# Computed density and band gap for crystals that contain barium

We report here the density and band gap of 7 crystals that contain barium, each calculated with r2SCAN+rVV10 in the unnamed code.

```
crystal        structure  density (g/cm³)  band gap (eV)
BaPbPCl             Pmm2            5.440            0.0
BaPbAsCl            Pmm2            5.823            0.0
BaPbNCl             Pmm2            6.135            0.0
BaTi2PbO6           Pmm2            7.072            2.2
BaCaTi2O6           Pmm2            5.051            2.5
Ba2CaTi4PbO12       Fmm2            6.080            2.6
BaZrAl2O6            R32            5.844            3.5
```

In the present data, band gap and density vary largely independently of each other.